### Calculated band gaps of crystals that contain gallium

For this exercise I calculated the band gaps of 7 crystals that contain gallium with PBEsol0, running VASP, and collected the results in the table below. All calculations start from structures relaxed with another method, PBE. I did not calculate the mean atomic mass. It comes directly from the chemical formula.

| crystal | structure | band gap (eV) | mean atomic mass (u) |
|---|---|---|---|
| Al7GaN8 | Pm | 5.7 | 23.2 |
| YScGaN3 | P3m1 | 2.5 | 40.9 |
| Al2Ga4As3P3 | P3m1 | 2.3 | 54.2 |
| Ga2AsP | R3m | 2.1 | 61.3 |
| LuGaAg2O4 | P1 | 3.2 | 65.6 |
| GaAs | wurtzite | 1.7 | 72.3 |
| Ga2SbAs | P-4m2 | 1.0 | 84.0 |

No crystal in the table has a band gap above that of Al7GaN8 (5.7 eV) or below that of Ga2SbAs (1.0 eV). A larger band gap tends to come with a lower mean atomic mass here, although the pattern is not strict.

There are exceptions, such as LuGaAg2O4 and Al2Ga4As3P3: LuGaAg2O4 has the larger band gap (3.2 eV against 2.3 eV), yet its mean atomic mass is higher (65.6 u against 54.2 u). The 4 crystals that contain arsenic have a mean band gap of 1.8 eV. For the others the mean is 3.8 eV.